**Crystals that contain iridium: densities**

The densities in the following table were computed in VASP with PBE, for 16 crystals that contain iridium. The mean atomic mass in the table is not a result of the calculations. It follows directly from the formula.

```
crystal               density (g/cm³)  mean atomic mass (u)
IrB3 (I4/mmm)                    11.0                 56.16
IrB3 (P6_3/mmc)                   9.5                 56.16
Ca3IrSi (Pm-3m)                   3.6                 68.11
IrF2 (fluorite)                   9.3                 76.74
IrSi2Ge2 (P4bm)                   7.8                 78.73
Ca2Ir (antifluorite)              5.5                 90.79
Fe2Ir (antifluorite)             11.8                101.30
IrC (P4/nmm)                     14.4                102.12
IrRu3Si (Pm-3m)                  10.9                104.70
IrWGe4 (P6/mmm)                  11.0                111.10
Ga3Ir2 (Pm-3m)                    9.5                118.72
GaIr2 (cubic Laves)              15.1                151.39
GaIr3 (Fm-3m)                    18.0                161.60
Ta4IrGe (P6/mmm)                 15.8                164.78
RhIr4 (Cmcm)                     20.0                174.36
CsIr3 (Cu3Au type)               15.9                177.39
```

- Crystals with a higher mean atomic mass mostly have a higher density as well.
- Compare Ca2Ir and IrB3 (I4/mmm): the mean atomic mass is higher for Ca2Ir (90.79 u, against 56.16 u), but the density is lower (5.5 g/cm³, against 11.0 g/cm³).
- Ca2Ir is the less dense of the two even though its atoms are heavier, because they take up more room: a volume per atom of 27.33 Å³ against 8.46 Å³ for IrB3 (I4/mmm).
- A further case is Ga3Ir2 compared with Fe2Ir. Their mean atomic mass values are 118.72 u and 101.30 u, so the higher mean atomic mass belongs to Ga3Ir2, while their density values are 9.5 g/cm³ and 11.8 g/cm³, which means the density of Ga3Ir2 is lower.
- With a volume per atom of 20.65 Å³ against 14.27 Å³ for Fe2Ir, the atoms of Ga3Ir2 are spread over more space, and that is why Ga3Ir2 has the lower density even though its atoms are heavier.
- If you separate the 3 crystals that contain silicon from the others, the mean density comes to 7.4 g/cm³ for them and 12.8 g/cm³ for the rest.